### Volume per atom and density of crystals of two elements

The table holds calculated volume per atom and density of 7 crystals of two elements. Method: optB88-vdW. Program: VASP 6.6.1. The mean atomic mass is not a calculated result. It follows from the formula.

| crystal | mean atomic mass (u) | volume per atom (Å³) | density (g/cm³) |
|---|---|---|---|
| KBr (rock salt) | 59.5 | 35.43 | 2.8 |
| PbS (rock salt) | 119.6 | 26.90 | 7.4 |
| Mg3Sb2 (P-3m1) | 63.3 | 26.45 | 4.0 |
| MnSn2 (I4/mcm) | 97.5 | 19.79 | 8.2 |
| TaF3 (ReO3 type) | 59.5 | 17.43 | 5.7 |
| NbRh (P4/mmm) | 97.9 | 15.80 | 10.3 |
| TiCo3 (Cu3Au type) | 56.2 | 11.30 | 8.3 |

KBr has the largest volume per atom in the table, 35.43 Å³. The smallest volume per atom belongs to TiCo3, with 11.30 Å³. Crystals with a larger volume per atom mostly have a lower density. PbS does not follow this. Its volume per atom is larger than that of Mg3Sb2, 26.90 Å³ against 26.45 Å³. Yet its density is higher: 7.4 g/cm³ against 4.0 g/cm³. Density is mean atomic mass divided by volume per atom. For PbS the volume per atom is larger than for Mg3Sb2. But the mean atomic mass is 119.6 u against 63.3 u. The heavier atoms make PbS the denser crystal. For PbS and Mg3Sb2, the volume per atom is close: 26.90 Å³ and 26.45 Å³. The density, however, is 7.4 g/cm³ for PbS and 4.0 g/cm³ for Mg3Sb2.